**Calculated mean nearest-neighbour distance and formation energy for crystals that contain lithium**

I calculated the mean nearest-neighbour distance and formation energy of 8 crystals that contain lithium with vdW-DF-cx. The program used was SIESTA 5.4.2. The results are collected in the table.

| crystal | structure | mean nearest-neighbour distance (Å) | formation energy (eV/atom) |
|---|---|---|---|
| Li3In2 | P-3m1 | 2.789 | -0.1639 |
| LiMgCd | half-Heusler | 2.767 | 0.1332 |
| Li2InNi | F-43m | 2.684 | -0.1450 |
| Li2CuAs | Heusler | 2.600 | -0.3002 |
| NaLiNbS2 | P3m1 | 2.551 | -1.0447 |
| LiLaSO | P4/nmm | 2.415 | -2.6793 |
| Li2O | antifluorite | 2.035 | -1.9354 |
| Li4PC2N3 | Amm2 | 1.643 | -0.4637 |

Among these crystals, the mean nearest-neighbour distance is largest for Li3In2, with 2.789 Å. It is smallest for Li4PC2N3, with 1.643 Å. The columns for mean nearest-neighbour distance and formation energy show a trend. The formation energy mostly increases as the mean nearest-neighbour distance increases. Comparing LiLaSO and Li4PC2N3 shows an exception. The mean nearest-neighbour distance is larger for LiLaSO (2.415 Å) than for Li4PC2N3 (1.643 Å). The formation energy, however, is lower for LiLaSO (-2.6793 eV/atom) than for Li4PC2N3 (-0.4637 eV/atom). These results do not prove that the crystals can be made. Some of the crystals exist only on paper.